**Calculated ionisation energy, electron affinity, surface energy and minimum direct gap of films that contain chlorine**

We report the ionisation energy, electron affinity, surface energy and minimum direct gap of 11 films that contain chlorine, calculated at the PBE level with the unnamed plane-wave code.

| crystal | crystal structure | film | ionisation energy (eV) | electron affinity (eV) | surface energy (J/m²) | minimum direct gap (eV) |
|---|---|---|---|---|---|---|
| Li2ClF(11-20) | P3m1 | 7.1 Å | 7.278 | 1.7 | 0.02 | 5.61 |
| SrClF(100) | P4/nmm | 6.2 Å | 6.989 | 1.8 | 0.46 | 5.20 |
| NaCuCl2(11-20) | P3m1 | 8.1 Å | 4.586 | 2.5 | 0.00 | 2.06 |
| PbSbClO2(100) | Cmcm | 5.7 Å | 6.233 | 4.3 | 0.37 | 1.98 |
| Na3ScCl6(010) | P2_1/c | 3.6 Å | 6.717 | 4.4 | 0.33 | 2.27 |
| NaHClF(11-20) | R3m | 8.1 Å | 7.234 | 2.3 | 0.10 | 4.93 |
| Li3AgBrCl3(100) | I4mm | 10.3 Å | 5.891 | 3.2 | 0.12 | 3.34 |
| RbCl(001) | rock salt | 13.4 Å | 6.003 | 1.3 | 0.10 | 4.70 |
| CaClF(11-20) | P6_3/mmc | 3.9 Å | 8.061 | 2.6 | 0.28 | 5.42 |
| LaClO(100) | P4/nmm | 12.4 Å | 5.741 | 1.7 | 0.60 | 4.21 |
| Cs2BrCl(10-10) | R-3m | 7.4 Å | 5.039 | 1.4 | 0.18 | 3.62 |

The highest ionisation energy in the table belongs to CaClF(11-20) (8.061 eV), and the lowest to NaCuCl2(11-20) (4.586 eV). A higher ionisation energy is, for the most part, accompanied by a larger minimum direct gap. Comparing PbSbClO2(100) with Cs2BrCl(10-10) illustrates a departure from the trend. With an ionisation energy of 6.233 eV against 5.039 eV, PbSbClO2(100) might be expected to follow the pattern, yet its minimum direct gap of 1.98 eV is smaller than the 3.62 eV found for Cs2BrCl(10-10). The 4 crystals that contain fluorine have a mean ionisation energy of 7.390 eV, compared with 5.744 eV for the remainder.